**Surface energy, work function and mean nearest-neighbour distance, films with (11-20) faces**

For 8 films with (11-20) faces, surface energy, work function and mean nearest-neighbour distance as calculated with PBE using Quantum ESPRESSO.

| crystal | crystal structure | film | surface energy (J/m²) | work function (eV) | mean nearest-neighbour distance (Å) |
|---|---|---|---|---|---|
| Al3CuAg(11-20) | P3m1 | 4.3 Å | 0.81 | 4.385 | 2.5829 |
| Ru(11-20) | hcp | 5.4 Å | 3.34 | 4.540 | 2.5363 |
| CdSnP2(11-20) | R3m | 6.3 Å | 0.51 | 5.100 | 2.5054 |
| GaInP2(11-20) | R-3m | 7.6 Å | 0.43 | 4.844 | 2.4554 |
| PdRuSi4(11-20) | R-3m | 6.1 Å | 1.15 | 4.634 | 2.4194 |
| Hf3N2(11-20) | R-3m | 8.0 Å | 2.41 | 3.272 | 2.1519 |
| MoN(11-20) | WC type | 8.6 Å | 1.85 | 4.345 | 2.1225 |
| WN2(11-20) | P6_3/mmc | 5.9 Å | 3.25 | 3.933 | 1.5771 |

Ru(11-20) has the highest surface energy (3.34 J/m²), and GaInP2(11-20) has the lowest surface energy (0.43 J/m²). On the whole, the larger the work function, the lower the surface energy. An exception is Ru(11-20): its work function is larger than that of Hf3N2(11-20) (4.540 eV against 3.272 eV), yet its surface energy is higher (3.34 J/m² against 2.41 J/m²).